Effective electron mass and minimum direct gap, computed for crystals that contain bismuth

We calculated effective electron mass and minimum direct gap for 8 crystals that contain bismuth with LAK, using VASP, and put the results in the table below. Before any of this, the crystal structures were relaxed using r2SCAN+rVV10. The mean atomic mass follows directly from the chemical formula, so no calculation was needed for it.

| crystal | mean atomic mass (u) | electron mass (mₑ) | minimum direct gap (eV) |
|---|---|---|---|
| Ca2TaBiO6 (Pmm2) | 57 | 2.2 | 2.4 |
| TaSn2BiO6 (Pmm2) | 72 | 0.7 | 2.2 |
| CoBiS3 (C2/m) | 73 | 0.3 | 1.0 |
| Ba2TaBiO6 (Pmm2) | 76 | 1.4 | 2.8 |
| TaPb2BiO6 (Pmm2) | 90 | 0.5 | 1.9 |
| SnBiSbTe4 (R-3m) | 137 | 0.2 | 0.6 |
| Sn3Bi6Te11Se (Cm) | 147 | 0.2 | 0.8 |
| PbBi2Te4 (R-3m) | 162 | 0.2 | 1.0 |

Roughly speaking, crystals with a larger effective electron mass tend to have a larger minimum direct gap too. It doesn't hold for Ca2TaBiO6 compared with Ba2TaBiO6. Its effective electron mass is larger (2.2 mₑ against 1.4 mₑ), yet its minimum direct gap, at 2.4 eV, is smaller than that of Ba2TaBiO6, at 2.8 eV.